## Transverse speed of sound and band gap of crystals of space group Pm

This table gives calculated transverse speed of sound and band gap for 10 crystals of space group Pm. The calculations used r2SCAN and were run in the unnamed code. No calculation was needed for the mean atomic mass. It is fixed by each formula.

| crystal | mean atomic mass (u) | transverse speed of sound (km/s) | band gap (eV) |
|---|---|---|---|
| Sc3AlN4 | 27.2 | 4.5 | 1.4 |
| Al3GaP4 | 34.3 | 4.3 | 2.0 |
| Y3AlN4 | 43.7 | 3.0 | 2.2 |
| AlIn3N4 | 53.4 | 3.3 | 0.7 |
| Ni3PtSi4 | 60.4 | 3.4 | 0.0 |
| GaInAsP | 72.6 | 2.8 | 0.8 |
| GaIn3As2P2 | 78.2 | 2.6 | 0.5 |
| Pd3PtSi4 | 78.3 | 2.9 | 0.0 |
| NiPt3Si4 | 94.5 | 2.8 | 0.0 |
| PdPt3Si4 | 100.5 | 2.6 | 0.0 |

The 4 crystals that contain aluminium have a mean transverse speed of sound of 3.8 km/s, the rest one of 2.9 km/s. As a rule, a higher transverse speed of sound comes with a lower mean atomic mass here, with some exceptions. The tendency does not hold for Ni3PtSi4 and Y3AlN4. With 3.4 km/s, Ni3PtSi4 has a higher transverse speed of sound than Y3AlN4 (3.0 km/s), while its mean atomic mass, 60.4 u, is higher than that of Y3AlN4 (43.7 u).